**Calculated band gap, Poisson's ratio, volume per atom and bulk modulus across crystals that contain chlorine**

Listed below are 8 crystals that contain chlorine, each with its band gap, Poisson's ratio, volume per atom and bulk modulus as calculated with LDA in GPAW 26.7.0.

```
crystal                     band gap (eV)  Poisson's ratio  volume per atom (Å³)  bulk modulus (GPa)
CuCl (zinc blende)                   0.63           0.4268                17.745                75.3
BaClF (P4/nmm)                       5.08           0.3184                21.735                53.9
AgCl (zinc blende)                   0.81           0.4867                24.126                48.9
CsPbCl3 (cubic perovskite)           1.44           0.3375                33.425                29.7
Tl2TeCl6 (Fm-3m)                     2.13           0.3323                25.417                28.9
K2TeCl6 (Fm-3m)                      2.12           0.3135                25.742                23.8
Rb2TeCl6 (Fm-3m)                     2.19           0.2981                26.612                22.3
Cs2TeCl6 (Fm-3m)                     2.29           0.2850                28.130                19.7
```

Of the crystals listed, AgCl has the highest Poisson's ratio, 0.4867, and Cs2TeCl6 the lowest, 0.2850. Where the bulk modulus is higher, the Poisson's ratio is usually higher too. One exception is BaClF: its bulk modulus is higher than that of CsPbCl3 (53.9 GPa against 29.7 GPa), yet its Poisson's ratio, 0.3184, is lower than that of CsPbCl3, 0.3375. Going down the group in the series K2TeCl6 0.3135, Rb2TeCl6 0.2981, Cs2TeCl6 0.2850, the Poisson's ratio decreases throughout.